## Calculated formation energy, lattice parameter a and lattice parameter b for crystals of space group Imma

The table below lists the formation energy, lattice parameter a and lattice parameter b of 6 crystals of space group Imma, which I calculated with LDA in Quantum ESPRESSO.

| crystal | formation energy (eV/atom) | a (Å) | b (Å) |
|---|---|---|---|
| LiNbCrO4 | -2.515 | 5.890 | 5.9267 |
| LiNbMnO4 | -2.383 | 5.698 | 6.0294 |
| WMoO6 | -2.341 | 7.456 | 7.4569 |
| LiNbFeO4 | -2.307 | 5.806 | 6.0815 |
| CdPtPb | -0.154 | 5.600 | 6.2089 |
| HgPtPb | -0.071 | 5.568 | 6.4269 |

There was a general tendency for a higher formation energy to go with a smaller lattice parameter a. WMoO6 and LiNbCrO4 did not fit this. The formation energy of WMoO6 was higher (-2.341 eV/atom against -2.515 eV/atom), but its lattice parameter a was larger, 7.456 Å against 5.890 Å. A close pair in formation energy was WMoO6 and LiNbFeO4, at -2.341 eV/atom and -2.307 eV/atom. Their lattice parameter a was not close at all: 7.456 Å and 5.806 Å.